## The distance to the site's neighbours and change in volume per atom of point defects in crystals that contain indium

This section records the distance to the site's neighbours and change in volume per atom calculated for 12 point defects in crystals that contain indium. All values came from PET-MAD-S 1.6 calculations carried out in UPET 0.3.1.

| crystal | crystal structure | defect | mean distance to neighbours (Å) | change in volume (%) |
|---|---|---|---|---|
| InS | Pnnm | 25% Te | 2.79 | -7.8 |
| In2SbAs | P-4m2 | Al-doped, cell of 32 atoms | 2.59 | -1.2 |
| GaInAs2 | P3m1 | Ge-doped, cell of 32 atoms | 2.47 | -1.1 |
| InHg | R-3m | 4% Si, +2.4% biaxial strain in the (0001) plane | 2.84 | -0.9 |
| Ga4InAs5 | R3m | Zn-doped, cell of 30 atoms | 2.45 | -0.5 |
| GaIn2P3 | P3m1 | Hg-doped, cell of 24 atoms | 2.50 | -0.3 |
| AlIn2AsP2 | P3m1 | S-doped, cell of 24 atoms | 2.58 | 0.1 |
| InNi | CsCl type | Sn-doped, cell of 32 atoms | 2.67 | 0.1 |
| Al3GaIn2Sb6 | Cm | 8.33% Te | 2.86 | 0.4 |
| AlGaInAs3 | Imm2 | 6.67% Se | 2.65 | 0.6 |
| AlGaInAsP2 | Cm | Te-doped, cell of 36 atoms | 2.73 | 2.3 |
| Ga2In2AsP3 | Pm | 25% Cd | 2.53 | 2.7 |

Within this table, the change in volume per atom showed no consistent dependence on the distance to the site's neighbours. For the 7 crystals in the table that contain arsenic, the distance to the site's neighbours averaged 2.57 Å. The remaining crystals averaged 2.73 Å.